The density, shear modulus, Grüneisen parameter and heat capacity at 300 K of crystals of two elements

The table below lists the density, shear modulus, Grüneisen parameter and heat capacity at 300 K of 12 crystals of two elements, all of which I calculated with PBEsol in Quantum ESPRESSO 7.5.

| crystal | density (g/cm³) | shear modulus (GPa) | Grüneisen parameter at 300 K | isobaric heat capacity at 300 K (J/(K·mol of atoms)) |
|---|---|---|---|---|
| AuPt (P4/mmm) | 20.418 | 43 | 2.8 | 25.6 |
| TaW (Fd-3m) | 18.408 | 88 | 1.7 | 24.5 |
| VRh (P4/mmm) | 9.685 | 109 | 2.3 | 24.5 |
| RuTe2 (Pa-3) | 9.031 | 84 | 1.6 | 23.7 |
| GePb (zinc blende) | 7.362 | 18 | 0.6 | 24.3 |
| Al2Ru (Fddd) | 6.271 | 110 | 1.7 | 21.7 |
| Al2Se3 (R-3c) | 4.745 | 41 | 1.3 | 23.2 |
| Al3Cu (I4/mmm) | 4.076 | 36 | 2.4 | 24.2 |
| BaH2 (fluorite) | 3.788 | 18 | 0.8 | 15.5 |
| Li3Ag (Cu3Au type) | 3.283 | 12 | 1.3 | 23.3 |
| AlF3 (R-3c) | 3.116 | 60 | 0.7 | 19.1 |
| MgO (zinc blende) | 2.794 | 46 | 0.8 | 18.4 |

The heat capacity at 300 K ranges from 15.5 J/(K·mol of atoms) for BaH2 to 25.6 J/(K·mol of atoms) for AuPt. When I compared the heat capacity at 300 K with the density, a higher heat capacity at 300 K was most of the time linked to a higher density.

An example that breaks the pattern is Al3Cu compared with Al2Ru. Its heat capacity at 300 K (24.2 J/(K·mol of atoms)) is higher than that of Al2Ru (21.7 J/(K·mol of atoms)), and still its density (4.076 g/cm³) is lower than the 6.271 g/cm³ of Al2Ru. TaW and GePb have nearly the same heat capacity at 300 K (24.5 J/(K·mol of atoms) and 24.3 J/(K·mol of atoms)), but their densities are clearly different, at 18.408 g/cm³ and 7.362 g/cm³.